Formation energy, density and mean nearest-neighbour distance of crystals that contain rhodium

Using VASP with PBEsol, we obtained the formation energy, density and mean nearest-neighbour distance of 16 crystals that contain rhodium, listed in the table below. The mean atomic mass listed here is derived from the formula rather than calculated.

```
crystal,structure,formation energy (eV/atom),density (g/cm³),mean nearest-neighbour distance (Å),mean atomic mass (u)
PtRh5B6,R32,-0.355,10.61,2.0811,64.5
ScRh6Se2C2,Pm,-0.159,9.18,2.1229,76.8
ScCo3Rh3P4,Pm,-0.902,7.96,2.2656,59.5
Al2Cu5Rh,R-3m,-0.239,8.01,2.4578,59.3
Al3CuPtRh,Pmmm,-0.436,7.69,2.4628,73.7
Al3Co2Rh,P4/mmm,-0.772,7.01,2.4758,50.3
Al9Rh2,P2_1/c,-0.503,4.25,2.5092,40.8
RhMo2,fluorite,0.807,9.44,2.5629,98.3
Al2CuRh,P4/mmm,-0.657,7.01,2.5675,55.1
YNiRh4,Cmmm,-0.283,9.90,2.5719,93.2
Ni2RhTe4,C2/m,-0.304,8.56,2.5754,104.4
NiAgRh6,P-6m2,0.218,11.94,2.6532,98.0
RhBi2,P2_1/c,-0.201,11.92,2.6961,173.6
RhIr3,I4/mmm,-0.015,20.27,2.6996,169.9
CuAg2Rh,Cmmm,0.201,10.90,2.7092,95.5
Pt5Rh3,I4/mmm,-0.011,18.46,2.7325,160.5
```

The mean nearest-neighbour distance and the mean atomic mass tend to move together. Where the mean nearest-neighbour distance is larger, the mean atomic mass is mostly higher too. An exception appears between Al9Rh2 (mean nearest-neighbour distance 2.5092 Å, mean atomic mass 40.8 u) and PtRh5B6 (mean nearest-neighbour distance 2.0811 Å, mean atomic mass 64.5 u). The mean nearest-neighbour distance is larger for Al9Rh2, but its mean atomic mass is lower.

The mean nearest-neighbour distance spans from 2.0811 Å for PtRh5B6 to 2.7325 Å for Pt5Rh3. For RhBi2 the mean nearest-neighbour distance is 2.6961 Å and the mean atomic mass 173.6 u. For CuAg2Rh the values are 2.7092 Å and 95.5 u, close in the first and clearly different in the second.

It remains open from these calculations whether all of the crystals can be made, since some exist only on paper.